This table holds work function and mean nearest-neighbour distance for 8 films with (010) faces, each obtained from PBEsol calculations run in GPAW.

| crystal | crystal structure | film | work function (eV) | mean nearest-neighbour distance (Å) |
|---|---|---|---|---|
| AlMo3(010) | Immm | 4.4 Å | 4.808 | 2.586 |
| NbW2Mo2(010) | Fmmm | 4.5 Å | 4.542 | 2.587 |
| Pt2SiGe(010) | Pmc2_1 | 12.0 Å | 4.711 | 2.413 |
| CuAuSn2(010) | Imm2 | 15.7 Å | 4.534 | 2.635 |
| YNi(010) | Pnma | 6.1 Å | 3.545 | 2.580 |
| TaNb(010) | Cmmm | 9.3 Å | 4.732 | 2.751 |
| TaNbP2(010) | Pc | 9.4 Å | 4.030 | 2.462 |
| FeCo(010) | Cmmm | 4.0 Å | 5.009 | 2.364 |

TaNb(010) has the largest mean nearest-neighbour distance in the table, 2.751 Å, and FeCo(010) the smallest, 2.364 Å. Knowing the work function of an entry says little about its mean nearest-neighbour distance in this table.